For 9 crystals that contain niobium, we collect here the net spin moments per atom as obtained from r2SCAN calculations carried out in VASP 6.6.1. The geometries were taken from an earlier relaxation with PBE+U. Note that the mean atomic mass is determined by the composition, not by the calculations.

| crystal | structure | mean atomic mass (u) | net moment per atom (μB) |
|---|---|---|---|
| Ca3Nb2CoO9 | P1 | 33.93 | 0.200 |
| RbNbMn3O9 | Pmn2_1 | 34.80 | 0.643 |
| NbVSeO6 | Ima2 | 35.42 | 0.000 |
| Nb2Mn4O9 | P-3c1 | 36.64 | 0.000 |
| Nb2Fe2O7 | Ima2 | 37.23 | 0.000 |
| NbVSbO6 | P-1 | 40.18 | 0.111 |
| BaNb2Mn2O9 | Cmc2_1 | 41.21 | 0.572 |
| Nb2Mn2Cd2O9 | P-3c1 | 44.30 | 0.000 |
| Ba2NbNiO6 | Fm-3m | 52.23 | 0.100 |

The crystals RbNbMn3O9 and NbVSeO6 have nearly the same mean atomic mass, 34.80 u and 35.42 u, yet their net spin moments per atom differ clearly, at 0.643 μB and 0.000 μB. There is no evident connection here between the mean atomic mass and the net spin moment per atom. For the 4 entries that contain manganese, the mean net spin moment per atom comes to 0.304 μB. The other entries average 0.082 μB.